The values below are distance to the site's neighbours and change in volume per atom of 8 point defects in crystals that contain tungsten, computed with PET-MAD-S 1.6 as implemented in UPET.

```
crystal  crystal structure                                               defect  mean distance to neighbours (Å)  change in volume (%)
TaWN2                 Pmm2                                                25% O                            2.240                   0.7
WSiC2                 P3m1                           Al-doped, cell of 32 atoms                            1.970                   1.0
VWN2                 P-6m2                                              5.56% O                            2.162                   0.2
PdIr2W               P-6m2  11.1% Au, +0.75% biaxial strain in the (0001) plane                            2.808                   0.3
WMo2                  C2/m                                               25% Pb                            2.842                   6.2
W3Si5Ge               Fmm2                           As-doped, cell of 27 atoms                            2.659                   0.9
CaWO4               I4_1/a                           Se-doped, cell of 24 atoms                            2.322                   7.7
NbWMo                 P3m1                                             16.7% Ag                            2.834                   0.5
```

Across the table, knowing the distance to the site's neighbours of a crystal says little about its change in volume per atom. WMo2 with 25% Pb and NbWMo with 16.7% Ag have nearly the same distance to the site's neighbours, 2.842 Å and 2.834 Å, but clearly different change in volume per atom: 6.2 % against 0.5 %. The distance to the site's neighbours ranges from 1.970 Å for Al-doped WSiC2 to 2.842 Å for WMo2 with 25% Pb.